All 8 films with (11-20) faces that contain arsenic in the table were calculated in VASP with r2SCAN+D3(BJ), and the electron affinity, minimum direct gap and ionisation energy given are the resulting values. Structures were not relaxed in these runs but taken from a prior relaxation with PBEsol.

\begin{tabular}{lrrrrr}
\hline
crystal & crystal structure & film & electron affinity (eV) & minimum direct gap (eV) & ionisation energy (eV) \\
\hline
AlGaAsN(11-20) & R3m & 7.1 Å & 4.452 & 0.7 & 5.2 \\
In3As2N(11-20) & P3m1 & 6.0 Å & 4.485 & 0.8 & 5.1 \\
Ga3In2As5(11-20) & R3m & 6.2 Å & 4.646 & 0.9 & 5.2 \\
Cd4AsPCl2(11-20) & – & 9 Å, As at the surface & 4.203 & 1.2 & 5.4 \\
Al3As2P(11-20) & P3m1 & 9.9 Å & 4.595 & 1.3 & 5.7 \\
Al5Sb4As(11-20) & R3m & 8.6 Å & 4.198 & 1.4 & 5.2 \\
AlAs(11-20) & wurtzite & 6.0 Å & 4.447 & 1.6 & 5.7 \\
AlInAsP(11-20) & P3m1 & 8.2 Å & 3.734 & 2.1 & 5.7 \\
\hline
\end{tabular}

On the whole, crystals with a higher ionisation energy also have a larger minimum direct gap, though the trend is not strict. Comparing Cd4AsPCl2(11-20) and Al5Sb4As(11-20) shows an exception. The ionisation energy is higher for Cd4AsPCl2(11-20) (5.4 eV) than for Al5Sb4As(11-20) (5.2 eV). The minimum direct gap, however, is smaller for Cd4AsPCl2(11-20) (1.2 eV) than for Al5Sb4As(11-20) (1.4 eV). The mean minimum direct gap is 1.5 eV for the 3 crystals that contain phosphorus and 1.1 eV for all the others. AlInAsP(11-20) has the largest minimum direct gap in the table, at 2.1 eV, while AlGaAsN(11-20) has the smallest minimum direct gap, at 0.7 eV.